# Formation energy, lattice parameter c and mean nearest-neighbour distance of crystals of space group Cm that contain hydrogen

Calculations with MACE-MPA-0 in MACE provide the formation energy, lattice parameter c and mean nearest-neighbour distance of 6 crystals of space group Cm that contain hydrogen, which are given in the table below.

```
crystal    formation energy (eV/atom)   c (Å)  mean nearest-neighbour distance (Å)
CsLiH4SO5                      -1.556  4.8447                               1.4407
TiMoH                          -0.189  4.4895                               1.8534
TaVH                           -0.158  4.5369                               1.8489
CsAgH4SO5                      -1.258  4.8489                               1.4848
CsCuH4SO5                      -1.264  4.6626                               1.4533
CsKH4SO5                       -1.507  4.7718                               1.4867
```

As the mean nearest-neighbour distance increases, the lattice parameter c mostly decreases. Not every pair follows this pattern. For CsAgH4SO5 the mean nearest-neighbour distance is 1.4848 Å and for CsLiH4SO5 it is 1.4407 Å, so CsAgH4SO5 has the larger mean nearest-neighbour distance, yet the lattice parameter c of CsAgH4SO5, 4.8489 Å, is larger than the 4.8447 Å of CsLiH4SO5. The largest lattice parameter c is found for CsAgH4SO5 and the smallest for TiMoH.

Calculations such as these say nothing about whether each crystal can be made, and some of the crystals exist only on paper.